### Shear modulus, elastic constant C44 and effective hole mass of crystals that contain tellurium: Calculated Values

Calculated with PBE in VASP, the shear modulus, elastic constant C44 and effective hole mass of 10 crystals that contain tellurium are collected in the table below.

```
crystal             shear modulus (GPa)  C44 (GPa)  hole mass (mₑ)
CaMgTeSe (R3m)                       27      28.85           0.380
Be2Cd2Te3Se (R3m)                    22      19.44           0.316
Ge4Te3S (R3m)                        20      27.83           0.068
HgWTeO6 (P-42_1m)                    19      12.17           1.712
MgZn2Te2Se (P3m1)                    19      16.16           0.245
MgZn2CdTe4 (P3m1)                    16      12.87           0.247
Ga2HgTe4 (I-4)                       15      21.11           0.160
Mg4TeSe3 (R3m)                       15      12.79           0.493
Sc3CuTe2S3 (P-62m)                    4       0.89           0.581
LiYTe2 (R3m)                          4       2.06           1.059
```

The 4 crystals that contain selenium have a mean shear modulus of 21 GPa, the others one of 13 GPa. In most pairs, the crystal with the higher elastic constant C44 also has the higher shear modulus. The tendency fails for Ga2HgTe4 and HgWTeO6. Although Ga2HgTe4 has the higher elastic constant C44, 21.11 GPa against 12.17 GPa, its shear modulus of 15 GPa is lower than the 19 GPa of HgWTeO6. Not all of these crystals are necessarily makeable, and calculations like these cannot tell. Some exist only on paper.